### Maximum zone-centre phonon frequency without LO shift, minimum optical phonon frequency and density, calculated for crystals of space group Cmcm that contain boron

For 8 crystals of space group Cmcm that contain boron, maximum zone-centre phonon frequency without LO shift, minimum optical phonon frequency and density were calculated with PET-OMAD-S in UPET, and the table gives the results.

| crystal | max. phonon at Γ, no LO shift (cm⁻¹) | min. optical phonon at Γ (cm⁻¹) | density (g/cm³) |
|---|---|---|---|
| VAlB | 848.3 | 246.85 | 4.6 |
| VB | 779.1 | 285.12 | 5.8 |
| NiB | 769.8 | 210.39 | 7.3 |
| AlMoB | 753.4 | 180.27 | 6.5 |
| AlWB | 742.6 | 132.19 | 10.7 |
| MoB | 668.4 | 214.91 | 8.7 |
| TaB | 603.9 | 161.88 | 14.3 |
| NbB | 583.9 | 202.03 | 7.7 |

Where the density is higher, the maximum zone-centre phonon frequency without LO shift is mostly lower. An exception is AlWB. Its density, 10.7 g/cm³, is higher than that of NbB, 7.7 g/cm³, but its maximum zone-centre phonon frequency without LO shift, 742.6 cm⁻¹, is higher than the 583.9 cm⁻¹ of NbB.